### Calculated volume per atom and density of crystals that contain nitrogen

In the following table, 7 crystals that contain nitrogen are compared by their volume per atom and density, as calculated with PBE in Quantum ESPRESSO 7.5.

| crystal | structure | volume per atom (Å³) | density (g/cm³) |
|---|---|---|---|
| Nb2SiN3 | P-3m1 | 9.8 | 7.2 |
| Mn6CoIrN2 | Fm-3m | 10.6 | 9.5 |
| LuAlGaN3 | Imm2 | 10.6 | 8.2 |
| B3As2N | P3m1 | 11.4 | 4.8 |
| Al3InN4 | P-43m | 11.8 | 4.4 |
| Ti2PN | P4/mmm | 12.7 | 4.6 |
| K5Br2N | P4/mmm | 34.1 | 2.3 |

Among these crystals, Mn6CoIrN2 shows the highest density (9.5 g/cm³), while K5Br2N shows the lowest (2.3 g/cm³). In most cases, a crystal with a higher density than another has the smaller volume per atom of the two.

Against this tendency, the volume per atom of Mn6CoIrN2 is larger than that of Nb2SiN3, 10.6 Å³ as opposed to 9.8 Å³, even though Mn6CoIrN2 has the higher density of the two (9.5 g/cm³ as opposed to 7.2 g/cm³). Despite occupying more volume per atom, Mn6CoIrN2 is denser than Nb2SiN3. Its mean atomic mass of 60.88 u, compared with 42.65 u for Nb2SiN3, accounts for this, since density is mean atomic mass over volume per atom.